# Band gap and formation energy for a set of crystals that contain yttrium

Each of the 9 crystals that contain yttrium in the table was calculated with PBE using VASP, and the columns give their band gap and formation energy.

```
crystal           structure  band gap (eV)  formation energy (eV/atom)
GdYSb2                 R-3m            0.0                      −1.171
YFeTe3     cubic perovskite            0.0                      −0.134
YC2                  I4/mmm            0.0                       1.515
LaY3Al8               P-4m2            0.0                      −0.517
YMgGe              P6_3/mmc            0.0                      −0.538
YHfFe2Co2              Imm2            0.0                      −0.212
Y4AlN5                 R-3m            0.4                      −1.499
YAlInN3                P2_1            1.9                      −0.925
YTaGe2O8              I-4m2            3.5                      −2.374
```

If the crystals are compared in pairs, the one with the larger band gap mostly has the lower formation energy. The trend does not hold for YAlInN3 and GdYSb2. With 1.9 eV, YAlInN3 has the larger band gap (against 0.0 eV for GdYSb2), but its formation energy is higher: −0.925 eV/atom against −1.171 eV/atom. Of the crystals listed, YC2 has the highest formation energy, 1.515 eV/atom, and YTaGe2O8 the lowest, −2.374 eV/atom.